This table holds calculated formation energy and band gap of 15 crystals that contain gallium. Method: PBEsol, program: Quantum ESPRESSO. Mean atomic masses come from the formulas, not from the calculations.

| crystal | structure | formation energy (eV/atom) | band gap (eV) | mean atomic mass (u) |
|---|---|---|---|---|
| YSc3Ga3In2N9 | P31m | -0.8980 | 1.81 | 43.8 |
| ScGaIn2N4 | R3m | -0.4678 | 1.28 | 50.0 |
| ScGa2In3N6 | C2/m | -0.2908 | 1.08 | 51.1 |
| GaInSn2O6 | R3 | -1.5341 | 0.85 | 51.8 |
| Al4Ga3As2P5 | R3m | -0.4704 | 0.84 | 44.4 |
| Al2Ga4SbAs3P2 | Cm | -0.3081 | 0.43 | 61.8 |
| GaInAg2O4 | P2/m | -1.1746 | 0.34 | 58.0 |
| GaInBP3 | Imm2 | -0.0785 | 0.25 | 48.0 |
| AlGa7Sb2As6 | R3 | -0.1574 | 0.00 | 75.5 |
| GaSb3As3P | Pmm2 | 0.0117 | 0.00 | 86.3 |
| GaIn3Sb4 | P-43m | -0.0790 | 0.00 | 112.7 |
| GaInBiAs | Pmm2 | -0.0374 | 0.00 | 117.1 |
| Al2GaIn5Sb2N6 | Pm | -0.3113 | 0.00 | 64.1 |
| LiGa2Ir | Heusler | -0.5066 | 0.00 | 84.7 |
| Ga4AsN3 | P3m1 | -0.2800 | 0.00 | 49.5 |

Crystals with a larger band gap mostly have a lower mean atomic mass. Compare Al2Ga4SbAs3P2 and Ga4AsN3: the band gap is larger for Al2Ga4SbAs3P2 (0.43 eV, against 0.00 eV), but the mean atomic mass is higher (61.8 u, against 49.5 u).

The tendency also fails for GaInSn2O6 and GaInBP3. With 0.85 eV against 0.25 eV, GaInSn2O6 has the larger band gap, while its mean atomic mass is higher: 51.8 u against 48.0 u. Among the 3 crystals that contain scandium, the mean band gap is 1.39 eV. Among the others it is 0.23 eV.

With PBEsol, band gaps usually come out smaller than measured.